The table covers 8 crystals of space group P4_2/mnm. Its columns give the band gaps, as calculated with HSE06 in VASP. Before the calculations, all structures were relaxed with r2SCAN. The mean atomic mass is not a calculated result. It follows from the chemical formula.

| crystal | mean atomic mass (u) | band gap (eV) |
|---|---|---|
| Ga3Os | 99.85 | 1.182 |
| BiO2 | 80.33 | 0.000 |
| Ge | 72.63 | 1.588 |
| Ta2ZnO6 | 58.14 | 4.420 |
| ZnO | 40.69 | 2.499 |
| MgS | 28.18 | 4.497 |
| TiO2 | 26.62 | 3.314 |
| BeO | 12.51 | 9.148 |

The band gap ranges from 0.000 eV for BiO2 to 9.148 eV for BeO. Crystals with a higher mean atomic mass mostly have a smaller band gap. The tendency does not hold for Ga3Os and BiO2. The mean atomic mass of Ga3Os is higher: 99.85 u against 80.33 u. But its band gap is larger: 1.182 eV against 0.000 eV.